Table below has 14 crystals that contain sulfur. Columns: mean nearest-neighbour distance, formation energy and density. All values calculated with PBE+D3(BJ) in VASP.

```json
[
  {"crystal": "Se2S7", "structure": "P1", "mean nearest-neighbour distance (Å)": 2.11, "formation energy (eV/atom)": -0.051, "density (g/cm³)": 2.95},
  {"crystal": "SbAsTe2S", "structure": "C2/m", "mean nearest-neighbour distance (Å)": 2.69, "formation energy (eV/atom)": -0.102, "density (g/cm³)": 5.98},
  {"crystal": "W2Sn2Se5S3", "structure": "P3m1", "mean nearest-neighbour distance (Å)": 2.58, "formation energy (eV/atom)": -0.317, "density (g/cm³)": 7.17},
  {"crystal": "Pt5Te4Se5S", "structure": "P3m1", "mean nearest-neighbour distance (Å)": 2.58, "formation energy (eV/atom)": -0.366, "density (g/cm³)": 10.02},
  {"crystal": "TaReSn2S8", "structure": "Pmm2", "mean nearest-neighbour distance (Å)": 2.46, "formation energy (eV/atom)": -0.467, "density (g/cm³)": 5.84},
  {"crystal": "Ga7InSe7S", "structure": "P3m1", "mean nearest-neighbour distance (Å)": 2.47, "formation energy (eV/atom)": -0.552, "density (g/cm³)": 4.99},
  {"crystal": "HfSnTe3S", "structure": "Pm", "mean nearest-neighbour distance (Å)": 2.74, "formation energy (eV/atom)": -0.608, "density (g/cm³)": 6.75},
  {"crystal": "ReMoS4", "structure": "Pm", "mean nearest-neighbour distance (Å)": 2.39, "formation energy (eV/atom)": -0.705, "density (g/cm³)": 6.67},
  {"crystal": "TiSiS2", "structure": "Pmm2", "mean nearest-neighbour distance (Å)": 2.44, "formation energy (eV/atom)": -0.747, "density (g/cm³)": 3.54},
  {"crystal": "W3MoSe2S6", "structure": "Imm2", "mean nearest-neighbour distance (Å)": 2.43, "formation energy (eV/atom)": -0.862, "density (g/cm³)": 7.66},
  {"crystal": "NbW3SeS7", "structure": "P3m1", "mean nearest-neighbour distance (Å)": 2.43, "formation energy (eV/atom)": -0.939, "density (g/cm³)": 7.29},
  {"crystal": "TaWSeS3", "structure": "C2/m", "mean nearest-neighbour distance (Å)": 2.45, "formation energy (eV/atom)": -0.944, "density (g/cm³)": 7.96},
  {"crystal": "YTaS6", "structure": "Pm", "mean nearest-neighbour distance (Å)": 2.33, "formation energy (eV/atom)": -1.140, "density (g/cm³)": 4.76},
  {"crystal": "Zr5Se9S", "structure": "P3m1", "mean nearest-neighbour distance (Å)": 2.67, "formation energy (eV/atom)": -1.373, "density (g/cm³)": 5.51}
]
```

Formation energy runs from −1.373 eV/atom for Zr5Se9S up to −0.051 eV/atom for Se2S7. No clear link between formation energy and mean nearest-neighbour distance in this table. Split the table. The 3 crystals that contain tellurium have a mean formation energy of −0.359 eV/atom. The remaining ones have −0.736 eV/atom. These calculations do not show whether all of these crystals can be made. Some exist only on paper.